The substitution energy and distance to the site's neighbours of 9 indium-doped crystals were determined by PBE+D3(BJ) calculations in VASP 6.6.1 and are presented below.

```
crystal   crystal structure                      defect  substitution energy (eV)  mean distance to neighbours (Å)
WMo3S8                 Pmm2  In-doped, cell of 24 atoms                     5.588                            2.541
MoS2               P6_3/mmc  In-doped, cell of 24 atoms                     5.576                            2.542
VWS4                  P-6m2  In-doped, cell of 24 atoms                     5.461                            2.548
TaWS4                 P-6m2  In-doped, cell of 24 atoms                     4.237                            2.570
MgZnO2                 Pmma  In-doped, cell of 32 atoms                     1.350                            2.155
ZrSnSeS3               P3m1  In-doped, cell of 24 atoms                     0.650                            2.620
ZnSnTe2                 R3m  In-doped, cell of 28 atoms                     0.456                            2.815
SnSe2             CdI2 type  In-doped, cell of 27 atoms                     0.403                            2.770
TiSn3Se8              P-3m1  In-doped, cell of 36 atoms                     0.384                            2.738
```

The largest distance to the site's neighbours in the table, 2.815 Å, belongs to In-doped ZnSnTe2, and the smallest, 2.155 Å, to In-doped MgZnO2. The data indicate an inverse tendency: where the substitution energy is higher, the distance to the site's neighbours is mostly smaller. A counterexample is given by In-doped MoS2 and In-doped MgZnO2. With a substitution energy of 5.576 eV, In-doped MoS2 exceeds In-doped MgZnO2 (1.350 eV) in this respect, but its distance to the site's neighbours, 2.542 Å, is larger than the 2.155 Å found for In-doped MgZnO2. Averaged over the 4 crystals that contain tin, the distance to the site's neighbours is 2.736 Å. The other crystals average 2.471 Å. Defect energies are reported for neutral defects, with atoms exchanged against the pure elements.